### Table of calculated density and minimum optical phonon frequency for crystals of space group P-4m2

Calculations with UPET at the PET-MAD-S 1.6+D3(BJ) level yielded the density and minimum optical phonon frequency reported below for 10 crystals of space group P-4m2.

| crystal | density (g/cm³) | min. optical phonon at Γ (cm⁻¹) |
|---|---|---|
| CuAgBr2 | 5.679 | -55.5 |
| CdHgI4 | 5.634 | 14.8 |
| ZnPbTe2 | 6.000 | 27.7 |
| In3CuP2Te2 | 5.490 | 46.7 |
| ZnCdTe2 | 5.780 | 47.1 |
| MgZnCl4 | 2.605 | 48.4 |
| Zn2TeSe | 5.582 | 67.4 |
| Zn2SeS | 4.830 | 83.1 |
| MgZnO2 | 4.324 | 188.6 |
| GaAlN2 | 4.792 | 263.9 |

Of all entries, ZnPbTe2 shows the highest density, 6.000 g/cm³, and MgZnCl4 the lowest, 2.605 g/cm³. A lower minimum optical phonon frequency is mostly found in crystals whose density is higher.

This trend does not hold for every pair, however. Of ZnPbTe2 and CuAgBr2, ZnPbTe2 has the higher density (6.000 g/cm³ against 5.679 g/cm³), yet its minimum optical phonon frequency (27.7 cm⁻¹) is higher than that of CuAgBr2 (-55.5 cm⁻¹). Averaged over the 4 crystals that contain tellurium, the density is 5.713 g/cm³, compared with 4.644 g/cm³ for the others.

In the phonon frequencies listed in this table, negative values denote imaginary frequencies, which indicate that the structure is not stable in this form.